# Computed lattice parameter a and maximum zone-centre phonon frequency without LO shift for crystals of space group P-4m2 that contain arsenic

For 11 crystals of space group P-4m2 that contain arsenic, the table gives the lattice parameter a and maximum zone-centre phonon frequency without LO shift as obtained from LDA calculations carried out with SIESTA 5.4.2.

| crystal | a (Å) | max. phonon at Γ, no LO shift (cm⁻¹) |
|---|---|---|
| In3AgAs2Se2 | 4.262 | 229.03 |
| In2AsP | 4.217 | 306.56 |
| Ga2SbAs | 4.155 | 244.31 |
| Al2SbAs | 4.169 | 364.15 |
| Na2MgZnAs2 | 4.169 | 322.49 |
| GaInAs2 | 4.136 | 247.59 |
| AlSbAs2 | 4.122 | 324.84 |
| GaAlAs2 | 3.999 | 375.79 |
| In2BiAs | 4.504 | 198.51 |
| Al3AgAs2Se2 | 3.976 | 403.23 |
| Al2BiAs | 4.225 | 345.99 |

The lattice parameter a ranges from 3.976 Å for Al3AgAs2Se2 to 4.504 Å for In2BiAs. There is a general tendency in the table for the maximum zone-centre phonon frequency without LO shift to be lower when the lattice parameter a is larger. The trend does not hold for Al2BiAs and Ga2SbAs. With 4.225 Å, Al2BiAs has the larger lattice parameter a (against 4.155 Å for Ga2SbAs), but its maximum zone-centre phonon frequency without LO shift is higher: 345.99 cm⁻¹ against 244.31 cm⁻¹. With 4.155 Å and 4.169 Å, Ga2SbAs and Al2SbAs are close in lattice parameter a, yet their maximum zone-centre phonon frequency without LO shift is 244.31 cm⁻¹ and 364.15 cm⁻¹ respectively.

Calculations of this kind cannot tell us whether all of these crystals can actually be made, and some of them exist only on paper.